We ran PBE calculations in VASP for 15 crystals of space group Amm2 that contain selenium. The table shows the resulting volume per atom and band gap. Note on the mass column: these values come from the formulas, not from the calculations.

```
crystal     mean atomic mass (u)  volume per atom (Å³)  band gap (eV)
Cu2SeSO8                    30.5                  12.2          0.000
CaVSeO2                     40.4                  15.9          0.000
CaZrSeO2                    48.5                  18.8          1.869
Ag2Au2SeO                  117.4                  22.0          0.000
Zn3CdSeS3                   60.5                  22.4          0.999
Mg3ZnSeS3                   39.2                  23.2          2.370
Cu2ZnSnSe4                  78.4                  24.0          0.000
MnCu2SnSe4                  77.1                  24.3          0.000
BaTiSe3                     84.4                  26.8          0.000
Sr2Zr2Se5O                  76.9                  27.4          0.357
Sr2Zr2Se5S                  78.5                  27.9          0.000
TiPbSe3                     98.4                  28.1          0.493
GaTlTeSe                   120.2                  30.1          0.531
Cd4TeSe3                   101.8                  31.4          0.235
CsRbAu2Se2                 128.4                  37.7          1.659
```

Averaged over the 3 crystals that contain copper, the band gap is 0.000 eV. For the rest it is 0.709 eV. The volume per atom does not follow the band gap in any obvious way.